All values below come from r2SCAN calculations in the unnamed code and give the ionisation energy, band gap and electron affinity of 12 films with (11-20) faces that contain tin. These calculations use structures relaxed earlier with PBEsol.

\begin{tabular}{lrrrrr}
\hline
crystal & crystal structure & film & ionisation energy (eV) & band gap (eV) & electron affinity (eV) \\
\hline
SiGe2Sn(11-20) & P3m1 & 4.1 Å, H-capped & 5.598 & 2.9 & 2.7 \\
SiGeSn(11-20) & P3m1 & 4.2 Å, H-capped & 5.113 & 2.2 & 3.0 \\
SiGeSn2(11-20) & R3m & 4.2 Å, H-capped & 5.140 & 1.9 & 3.2 \\
GeSn(11-20) & P3m1 & 4.3 Å, H-capped & 5.077 & 1.8 & 3.3 \\
Si2Ge3Sn(11-20) & P3m1 & 8.1 Å, H-capped & 4.682 & 1.4 & 3.3 \\
Ge3Sn(11-20) & P3m1 & 10.4 Å, H-capped & 4.590 & 1.1 & 3.5 \\
SnPb4Se5(11-20) & R-3m & 8.6 Å & 4.627 & 1.1 & 3.6 \\
Si3GeSn2C4(11-20) & R3m & 3.4 Å & 4.876 & 0.9 & 3.9 \\
Si3GeSnC3(11-20) & R3m & 6.7 Å & 4.710 & 0.4 & 4.3 \\
Sn(11-20) & R-3 & 12.7 Å, H-capped & 4.467 & 0.3 & 4.2 \\
Zr2AuIrSn2(11-20) & R3m & 4.5 Å & 4.175 & 0.3 & 3.9 \\
MgSnAs2(11-20) & R3m & 6.4 Å & 5.213 & 0.2 & 5.1 \\
\hline
\end{tabular}

A larger electron affinity mostly comes with a smaller band gap. Compare Si3GeSnC3(11-20) with Zr2AuIrSn2(11-20): the electron affinity of Si3GeSnC3(11-20) is larger at 4.3 eV (against 3.9 eV), but its band gap of 0.4 eV is larger than the 0.3 eV of Zr2AuIrSn2(11-20). The band gap is largest for SiGe2Sn(11-20), at 2.9 eV, and smallest for MgSnAs2(11-20), at 0.2 eV.